## Calculated shear modulus and mean nearest-neighbour distance of crystals of two elements

For this exercise we computed the shear modulus and mean nearest-neighbour distance of 10 crystals of two elements with PET-MAD-S 1.6, using UPET 0.3.1, and collected the results in the following table.

| crystal | structure | shear modulus (GPa) | mean nearest-neighbour distance (Å) |
|---|---|---|---|
| TaC | WC type | 120.5 | 2.270 |
| In2O3 | R-3c | 69.7 | 2.129 |
| Si3Ge7 | R3m | 42.7 | 2.413 |
| HfO2 | I4_1/amd | 39.0 | 2.061 |
| Si2Sn | Imma | 37.7 | 2.455 |
| SiGe | NiAs type | 32.7 | 2.608 |
| MgTe | rock salt | 31.6 | 2.977 |
| BeCd2 | Amm2 | 25.7 | 2.570 |
| Zr2Ti3 | Cm | 21.1 | 2.923 |
| CdAg | CsCl type | 15.0 | 2.900 |

There is a general tendency in the table for the shear modulus to decrease as the mean nearest-neighbour distance increases. Contrary to this tendency, TaC has a larger mean nearest-neighbour distance than HfO2 (2.270 Å against 2.061 Å), while its shear modulus is higher (120.5 GPa against 39.0 GPa). Compare also MgTe with CdAg. Although MgTe has the larger mean nearest-neighbour distance, 2.977 Å as opposed to 2.900 Å, the shear modulus of MgTe is higher: 31.6 GPa against 15.0 GPa for CdAg.